## Crystals that contain hafnium, with calculated mean nearest-neighbour distance and elastic constant C44

Calculations with PET-OMAD-S in UPET gave the mean nearest-neighbour distance and elastic constant C44 of 10 crystals that contain hafnium, which are collected in the table.

\begin{tabular}{lrrr}
\hline
crystal & structure & mean nearest-neighbour distance (Å) & C44 (GPa) \\
\hline
CaLi2HfSn4 & P4/mmm & 3.070 & 31.75 \\
BaHf2W2S6 & P4/mmm & 2.511 & 48.82 \\
HfNiGe & half-Heusler & 2.508 & 71.74 \\
HfW2 & cubic Laves & 2.822 & 88.77 \\
HfOs & CsCl type & 2.792 & 100.75 \\
HfMoSi & P-62m & 2.606 & 110.15 \\
HfTa3C4 & I4/mmm & 2.229 & 113.16 \\
ZrHfTiN3 & I4mm & 2.173 & 114.78 \\
HfAlWC & P-6m2 & 2.335 & 126.43 \\
Hf2TiC2N & P3m1 & 2.219 & 189.34 \\
\hline
\end{tabular}

Of all entries, Hf2TiC2N has the highest elastic constant C44 (189.34 GPa) and CaLi2HfSn4 the lowest (31.75 GPa). The data indicate that a lower elastic constant C44 is usually found alongside a larger mean nearest-neighbour distance. An exception is found in HfW2 and BaHf2W2S6: the mean nearest-neighbour distance of HfW2 is larger (2.822 Å against 2.511 Å), but its elastic constant C44 of 88.77 GPa is higher than the 48.82 GPa of BaHf2W2S6.